The data set covers 8 crystals of space group R3. For each of them the table gives the band gap and volume per atom, calculated with LDA in SIESTA 5.4.2.

| crystal | band gap (eV) | volume per atom (Å³) |
|---|---|---|
| Co3PdSi4 | 0.0 | 11.1 |
| Ti2Al9NiPt3 | 0.0 | 16.1 |
| ZrHfTiTe6 | 0.0 | 27.1 |
| Co3NiSi4 | 0.0 | 10.5 |
| Co3PtSi4 | 0.0 | 11.3 |
| AlInO3 | 2.4 | 10.6 |
| Al3Ga3WO12 | 3.0 | 9.4 |
| ScAl2GaO6 | 4.6 | 9.3 |

On the whole, a larger volume per atom goes with a smaller band gap in this table. This does not hold for AlInO3 and Co3NiSi4: AlInO3 has the larger volume per atom of the two, 10.6 Å³ against 10.5 Å³, and still the larger band gap, 2.4 eV against 0.0 eV. Co3NiSi4 and AlInO3 show how far apart the band gap can be at nearly equal volume per atom: 10.5 Å³ and 10.6 Å³ for the volume per atom, 0.0 eV and 2.4 eV for the band gap.